## Minimum direct gap, effective electron mass, formation energy and mean nearest-neighbour distance of crystals of space group P2/m

Using r2SCAN in VASP 6.6.1, we calculated the minimum direct gap, effective electron mass, formation energy and mean nearest-neighbour distance of 15 crystals of space group P2/m, and the results are listed below.

```
crystal     minimum direct gap (eV)  electron mass (mₑ)  formation energy (eV/atom)  mean nearest-neighbour distance (Å)
WTeO6                         1.687               0.461                      -1.615                                 1.89
GaInCu2O4                     0.944               0.479                      -1.412                                 1.90
ScInCu2O4                     1.717               0.640                      -1.967                                 1.91
SiSn3O8                       2.215               0.253                      -2.055                                 1.94
HfZn4SnO8                     2.299               0.278                      -2.137                                 1.96
BaSiF6                        3.021               0.554                      -2.917                                 1.98
YSc4BN6                       0.641               0.260                      -1.400                                 2.12
BaSnF6                        1.886               0.676                      -3.005                                 2.15
YSc2InN4                      1.210               0.331                      -1.556                                 2.29
LuScIn2N4                     2.441               0.252                      -1.030                                 2.31
Y3Sc2InN6                     0.978               0.307                      -1.677                                 2.33
Y4S3O3                        1.214               0.486                      -2.906                                 2.41
Bi4S3O3                       0.836               0.285                      -0.598                                 2.50
Mg2ZnCd3S6                    1.442               0.233                      -0.988                                 2.54
ScAg2AsS4                     0.906               0.201                      -0.739                                 2.63
```

At the top end of the formation energy range sits Bi4S3O3 with -0.598 eV/atom, and at the bottom end sits BaSnF6 with -3.005 eV/atom. There is a general tendency for the formation energy to be lower in crystals whose effective electron mass is larger. Exceptions exist. For GaInCu2O4, the effective electron mass is 0.479 mₑ and the formation energy -1.412 eV/atom, for SiSn3O8 they are 0.253 mₑ and -2.055 eV/atom, so the effective electron mass of GaInCu2O4 is larger while its formation energy is higher.